The table below lists 10 crystals of space group P-3m1 with their elastic constant C33 and density. All values were calculated with rev-vdW-DF2 in VASP 6.6.1.

| crystal | C33 (GPa) | density (g/cm³) |
|---|---|---|
| SiH | 13.5 | 1.5 |
| HC | 28.2 | 1.7 |
| Mg2Ga2Te2S3 | 51.4 | 4.1 |
| TiSeS | 45.0 | 4.4 |
| Mg2In2Te2S3 | 50.0 | 4.4 |
| ZrSeS | 41.0 | 4.7 |
| BSbN2 | 28.5 | 4.7 |
| TiTaS4 | 52.2 | 5.2 |
| MgZn3I8 | 24.7 | 5.3 |
| HfSeS | 40.2 | 6.9 |

Knowing the elastic constant C33 of a crystal here does not tell you much about its density. Among the entries, 6 crystals contain sulfur. Their elastic constant C33 averages 46.6 GPa, and that of the other crystals 23.7 GPa. The elastic constant C33 is highest for TiTaS4 (52.2 GPa) and lowest for SiH (13.5 GPa). Each step down the group in TiSeS 45.0 GPa, ZrSeS 41.0 GPa, HfSeS 40.2 GPa gives a smaller value of the elastic constant C33.